# A comparison of electron affinity, ionisation energy and minimum direct gap in films that contain tin

For this report, 13 films that contain tin were studied. Their electron affinity, ionisation energy and minimum direct gap, as calculated with LDA in CP2K, are shown in the table. Before these calculations, the crystal structures were relaxed with PBEsol, which is another method.

| crystal | crystal structure | film | electron affinity (eV) | ionisation energy (eV) | minimum direct gap (eV) |
|---|---|---|---|---|---|
| HgSnN2(11-20) | P3m1 | 7.1 Å | 5.6 | 5.764 | 0.250 |
| Ag3SnP7(010) | P2_1/m | 16.5 Å | 5.1 | 5.304 | 0.263 |
| SnTe2(001) | Pa-3 | 14.9 Å | 4.3 | 4.478 | 0.483 |
| SnTe(001) | rock salt | 6.3 Å | 3.7 | 4.175 | 0.519 |
| GeSn3C2(11-20) | P3m1 | 3.7 Å | 4.4 | 4.941 | 0.665 |
| Si3SnF(100) | – | 13 Å, H-capped, F at the surface | 6.4 | 7.101 | 0.791 |
| SnPb2Se3(11-20) | P-3m1 | 8.5 Å | 4.0 | 4.709 | 0.813 |
| Si3SnH(100) | – | 13 Å, H-capped, H at the surface | 3.7 | 4.646 | 0.945 |
| Si4GeSn(010) | Imm2 | 6.0 Å, H-capped | 3.4 | 4.550 | 1.120 |
| Si2Ge3Sn(11-20) | P3m1 | 8.1 Å, H-capped | 3.2 | 4.415 | 1.218 |
| SiGe3Sn2(11-20) | P3m1 | 6.3 Å, H-capped | 3.3 | 4.562 | 1.514 |
| SnSiO4(110) | C222_1 | 15.3 Å | 6.3 | 8.784 | 2.660 |
| Sc2SnO5(001) | Cmcm | 5.2 Å | 2.2 | 5.084 | 3.121 |

The highest ionisation energy is found for SnSiO4(110) and the lowest for SnTe(001), with values of 8.784 eV and 4.175 eV. On the whole, the electron affinity tends to be larger where the ionisation energy is higher. Sc2SnO5(001) and SnTe2(001) go against this tendency. Sc2SnO5(001) has the higher ionisation energy of the two (5.084 eV against 4.478 eV), but its electron affinity (2.2 eV) is smaller than that of SnTe2(001) (4.3 eV).